### Values of distance to the site's neighbours and change in volume per atom in zinc-doped crystals that contain silver

This table covers 13 zinc-doped crystals that contain silver. Their distance to the site's neighbours and change in volume per atom were obtained from calculations with PET-OMat-S in UPET.

<table>
<tr><th>crystal</th><th>crystal structure</th><th>defect</th><th>mean distance to neighbours (Å)</th><th>change in volume (%)</th></tr>
<tr><td>AgPt3</td><td>Cu3Au type</td><td>Zn-doped, cell of 32 atoms</td><td>2.787</td><td>-0.67</td></tr>
<tr><td>AgInTe2</td><td>I-42d</td><td>Zn-doped, cell of 32 atoms</td><td>2.685</td><td>-1.72</td></tr>
<tr><td>NaSc2AgTe2Se2</td><td>P4/mmm</td><td>Zn-doped, cell of 32 atoms</td><td>2.816</td><td>-0.40</td></tr>
<tr><td>AlGaAg2Se4</td><td>I-4</td><td>Zn-doped, cell of 32 atoms</td><td>2.470</td><td>0.01</td></tr>
<tr><td>AlGaAg2O4</td><td>P-3m1</td><td>Zn-doped, cell of 32 atoms</td><td>2.089</td><td>1.68</td></tr>
<tr><td>Al6Ag</td><td>C2/m</td><td>Zn-doped, cell of 28 atoms</td><td>2.854</td><td>-0.55</td></tr>
<tr><td>AgGaS2</td><td>I-42d</td><td>Zn-doped, cell of 32 atoms</td><td>2.345</td><td>-0.04</td></tr>
<tr><td>Na2AgBi3S6</td><td>C2/m</td><td>Zn-doped, cell of 24 atoms</td><td>2.656</td><td>-3.02</td></tr>
<tr><td>LiAgO</td><td>P-42m</td><td>Zn-doped, cell of 24 atoms</td><td>1.828</td><td>-2.10</td></tr>
<tr><td>Mg2AlAgTe4</td><td>I-42m</td><td>Zn-doped, cell of 40 atoms</td><td>2.669</td><td>-0.06</td></tr>
<tr><td>CuAg</td><td>R-3m</td><td>Zn-doped, cell of 32 atoms</td><td>2.797</td><td>0.50</td></tr>
<tr><td>InAg3</td><td>Cmmm</td><td>Zn-doped, +0.5% biaxial strain in the (110) plane, cell of 32 atoms</td><td>2.958</td><td>-0.18</td></tr>
<tr><td>Ag</td><td>fcc</td><td>Zn-doped, cell of 27 atoms</td><td>2.907</td><td>-0.61</td></tr>
</table>

Across the table, the change in volume per atom and the distance to the site's neighbours vary without a recognizable connection. Of all entries, the largest change in volume per atom belongs to Zn-doped AlGaAg2O4 (1.68 %) and the smallest change in volume per atom to Zn-doped Na2AgBi3S6 (-3.02 %). Of the entries, 3 contain gallium. Their change in volume per atom averages 0.55 %, against -0.88 % for the others.